### Change in volume per atom and distance to the site's neighbours of point defects in crystals that contain platinum

The table lists the change in volume per atom and distance to the site's neighbours of 10 point defects in crystals that contain platinum. All values were calculated with PET-OMat-S in UPET.

```
crystal     crystal structure                      defect  change in volume (%)  mean distance to neighbours (Å)
Ti6Al16Pt7              Fm-3m  Sn-doped, cell of 29 atoms                   2.0                             2.89
CoPtO2                   R-3m                     12.5% N                  −0.3                             1.90
TiPtSi                   Pnma                    12.5% As                   0.9                             2.64
Fe2NiPt                P4/mmm                    12.5% Co                   0.0                             2.61
Ni3Pt                    R-3m                    4.17% Pd                   1.1                             2.59
Co3Ni4Pt               P4/mmm                      25% Cu                   1.2                             2.61
Sr2AgPtAs2              P-6m2  Cd-doped, cell of 24 atoms                   0.9                             2.60
PdPt3Si4                   Pm                      25% As                   4.1                             2.72
PdPtSi                  I-4m2  Cu-doped, cell of 24 atoms                  −0.5                             2.46
Ga3Pt2                  P-3m1                    5.56% Sn                   1.5                             2.95
```

The range of the change in volume per atom runs from −0.5 % for Cu-doped PdPtSi to 4.1 % for PdPt3Si4 with 25% As. Crystals with a larger change in volume per atom mostly have a larger distance to the site's neighbours as well. This is a tendency, not a strict rule. One exception is Ni3Pt with 4.17% Pd against Fe2NiPt with 12.5% Co. Ni3Pt with 4.17% Pd has the larger change in volume per atom (1.1 % against 0.0 %). Yet its distance to the site's neighbours is smaller: 2.59 Å against 2.61 Å.